# Crystals that contain zirconium: densities of states near the Fermi level

The table lists the densities of states near the Fermi level of 17 crystals that contain zirconium, as calculated with PW91 in GPAW. All structures had been relaxed beforehand, with PBE. The mean atomic mass is not a calculated result but follows from the formula.

```
crystal     structure  DOS within 0.2 eV of the Fermi level (states/eV per atom)  mean atomic mass (u)
ZrVN2           P-6m2                                                      0.657                    43
ZrWSi            P3m1                                                      0.555                   101
ZrHfCo4Si4       C2/m                                                      0.552                    62
ZrWC             P3m1                                                      0.522                    96
MgZrOs2C4        P4mm                                                      0.520                    68
ZrMoCS          P-6m2                                                      0.511                    58
ZrSi2Ge2C        P3m1                                                      0.474                    51
CsZrCl3      P6_3/mmc                                                      0.452                    66
ZrHfTi2N4        Pmmm                                                      0.416                    53
ZrNbN2           R-3m                                                      0.376                    53
ZrCdCu2       Heusler                                                      0.350                    83
ZrWN             P3m1                                                      0.328                    96
ZrHf3N4         Pm-3m                                                      0.321                    85
ZrTiSi2        Pmc2_1                                                      0.308                    49
ZrTiSi2        Pmn2_1                                                      0.301                    49
ZrTiGe2        Pmn2_1                                                      0.301                    71
SrZrAu2Se4       Imm2                                                      0.141                   111
```

Among the listed crystals, the density of states near the Fermi level is highest for ZrVN2, at 0.657 states/eV per atom, and lowest for SrZrAu2Se4, at 0.141 states/eV per atom. When the density of states near the Fermi level and the mean atomic mass are compared across the table, no consistent relation is found. The 4 crystals that contain carbon have a mean density of states near the Fermi level of 0.507 states/eV per atom, the others one of 0.389 states/eV per atom.